### Gap between filled and empty levels and maximum atomic spin moment for a set of point defects in crystals that contain oxygen

The table below lists the gap between filled and empty levels and maximum atomic spin moment of 12 point defects in crystals that contain oxygen, as calculated with r2SCAN in GPAW 26.7.0.

| crystal | crystal structure | defect | gap between filled and empty levels (eV) | max. spin moment of an atom (μB) |
|---|---|---|---|---|
| Al2O3 | R-3c | V-doped, cell of 40 atoms | 1.14 | 1.79 |
| HfVO4 | Pmn2_1 | Bi-doped, cell of 24 atoms | 0.64 | 1.01 |
| Y2TaNbO8 | C2 | Zr-doped, cell of 24 atoms | 0.45 | 0.69 |
| ZrHfO4 | P-4m2 | 25% F | 0.13 | 0.60 |
| MgTiO3 | C2/m | O vacancy (3-fold site), cell of 29 atoms | 0.11 | 0.53 |
| HfTi3O8 | P2 | Nb-doped, cell of 24 atoms | 0.00 | 0.29 |
| Cu2O | Pn-3m | H interstitial, cell of 25 atoms | 0.00 | 0.24 |
| KAgO2 | Cmcm | 25% Sr | 0.02 | 0.21 |
| MgO2 | Pa-3 | Mg vacancy, cell of 23 atoms | 0.00 | 0.14 |
| CaWO4 | I4_1/a | Nb-doped, cell of 24 atoms | 0.00 | 0.13 |
| ZnN2O6 | Pa-3 | Si-doped, cell of 36 atoms | 0.00 | 0.12 |
| Ba2LaNbO6 | C2/m | 25% Sn | 0.00 | 0.07 |

The largest maximum atomic spin moment in the table is found for V-doped Al2O3 (1.79 μB), the smallest for Ba2LaNbO6 with 25% Sn (0.07 μB). For most entries, a larger gap between filled and empty levels is accompanied by a larger maximum atomic spin moment. This does not hold for KAgO2 with 25% Sr and Nb-doped HfTi3O8. The gap between filled and empty levels of KAgO2 with 25% Sr is larger (0.02 eV against 0.00 eV), but its maximum atomic spin moment is smaller (0.21 μB against 0.29 μB).